Computed density of states near the Fermi level, volume per atom and density of selected crystals of two elements

For 7 crystals of two elements, density of states near the Fermi level, volume per atom and density were computed at the HISS level using the unnamed code and are summarized in the table. Unlike the other columns, the mean atomic mass follows from the chemical formula rather than from calculation.

```json
[
  {"crystal": "NbN", "structure": "NiAs type", "DOS within 0.2 eV of the Fermi level (states/eV per atom)": 0.11, "volume per atom (Å³)": 10.37, "density (g/cm³)": 8.6, "mean atomic mass (u)": 53.46},
  {"crystal": "Zn2Si", "structure": "antifluorite", "DOS within 0.2 eV of the Fermi level (states/eV per atom)": 0.15, "volume per atom (Å³)": 16.91, "density (g/cm³)": 5.2, "mean atomic mass (u)": 52.95},
  {"crystal": "Al2Ni", "structure": "P2_1/m", "DOS within 0.2 eV of the Fermi level (states/eV per atom)": 0.30, "volume per atom (Å³)": 13.21, "density (g/cm³)": 4.7, "mean atomic mass (u)": 37.55},
  {"crystal": "RuSi", "structure": "Pnma", "DOS within 0.2 eV of the Fermi level (states/eV per atom)": 0.36, "volume per atom (Å³)": 13.05, "density (g/cm³)": 8.2, "mean atomic mass (u)": 64.58},
  {"crystal": "Y3N2", "structure": "R-3m", "DOS within 0.2 eV of the Fermi level (states/eV per atom)": 0.49, "volume per atom (Å³)": 18.31, "density (g/cm³)": 5.3, "mean atomic mass (u)": 58.95},
  {"crystal": "LiPt8", "structure": "I4/mmm", "DOS within 0.2 eV of the Fermi level (states/eV per atom)": 0.54, "volume per atom (Å³)": 14.53, "density (g/cm³)": 19.9, "mean atomic mass (u)": 174.18},
  {"crystal": "AgPd3", "structure": "I4/mmm", "DOS within 0.2 eV of the Fermi level (states/eV per atom)": 0.60, "volume per atom (Å³)": 15.59, "density (g/cm³)": 11.4, "mean atomic mass (u)": 106.78}
]
```

- The density ranges from 4.7 g/cm³ for Al2Ni to 19.9 g/cm³ for LiPt8.
- In most cases the mean atomic mass is higher where the density is higher.
- NbN deviates from this trend: its density (8.6 g/cm³) exceeds that of RuSi (8.2 g/cm³), yet its mean atomic mass (53.46 u) is lower than that of RuSi (64.58 u).
- Although its atoms are heavier, RuSi is less dense than NbN because each atom takes up more room (13.05 Å³ against 10.37 Å³). Density being the mean atomic mass over the volume per atom, the volume difference outweighs the mass difference.